**Films that contain aluminium compared by surface energy and mean nearest-neighbour distance**

Below are 14 films that contain aluminium. The surface energy and mean nearest-neighbour distance shown for them are MACE-MPA-0 results from MACE.

| crystal | crystal structure | film | surface energy (J/m²) | mean nearest-neighbour distance (Å) |
|---|---|---|---|---|
| ScTaAlGa(110) | Pmm2 | 9.4 Å | 1.405 | 2.74 |
| Al2GaSb3(010) | Imm2 | 13.2 Å | 0.526 | 2.67 |
| TiAl5AgW2(010) | Fmm2 | 6.7 Å | 2.033 | 2.62 |
| AlCu(100) | C2/m | 10.8 Å | 1.416 | 2.48 |
| GaAlAs2(11-20) | R3m | 12.0 Å | 0.616 | 2.46 |
| AlNi(11-20) | P3m1 | 4.1 Å | 1.571 | 2.38 |
| Al2AsP(11-20) | R3m | 11.9 Å | 0.708 | 2.37 |
| AlGa2InP4(010) | Cm | 7.9 Å | 0.661 | 2.37 |
| AlNi2As(010) | Pmc2_1 | 11.1 Å | 0.868 | 2.36 |
| Sc2AlN3(110) | I4/mmm | 6.6 Å | 0.991 | 2.07 |
| Al2PN(11-20) | R3m | 5.2 Å | 0.832 | 1.97 |
| InAlN2(11-20) | P3m1 | 10.0 Å | 1.270 | 1.93 |
| ScAlO3(001) | Pnma | 9.8 Å | 1.589 | 1.93 |
| VAlC2(11-20) | P3m1 | 6.8 Å | 1.999 | 1.90 |

In the table, ScTaAlGa(110) has the largest mean nearest-neighbour distance. That value is 2.74 Å. At the other end sits VAlC2(11-20), with 1.90 Å. For these crystals, the surface energy and the mean nearest-neighbour distance show no clear link. TiAl5AgW2(010) and VAlC2(11-20) almost match in surface energy: 2.033 J/m² against 1.999 J/m². In mean nearest-neighbour distance they differ clearly: 2.62 Å against 1.90 Å.